# Calculated electron affinity and ionisation energy for films that contain nitrogen

With LAK in VASP, the electron affinity and ionisation energy were calculated for 9 films that contain nitrogen. The results are listed in the table. The crystal structures were relaxed beforehand with PBEsol. This is a different method.

```
crystal,crystal structure,film,electron affinity (eV),ionisation energy (eV)
ZnGeN2(010),Pna2_1,6.4 Å,4.144,6.20
BN(110),zinc blende,7.6 Å,3.539,6.86
Si3N4(0001),P6_3/m,7.3 Å,3.519,6.02
YSc4N5(110),I4/m,20.4 Å,3.494,4.19
Al2PN(11-20),P3m1,3.5 Å,2.932,5.98
AlBN2(11-20),P3m1,5.7 Å,2.545,5.29
Sc2AlN3(001),Immm,18.3 Å,2.494,3.62
ScN(11-20),P6_3/mmc,9.2 Å,2.063,3.27
Ca2HN(11-20),P-3m1,10.4 Å,1.891,2.74
```

On the whole, the electron affinity is larger in crystals whose ionisation energy is higher. The trend is not without exceptions. BN(110) is an exception. Its ionisation energy is higher than that of ZnGeN2(010) (6.86 eV against 6.20 eV). Yet its electron affinity, 3.539 eV, is smaller than that of ZnGeN2(010), 4.144 eV.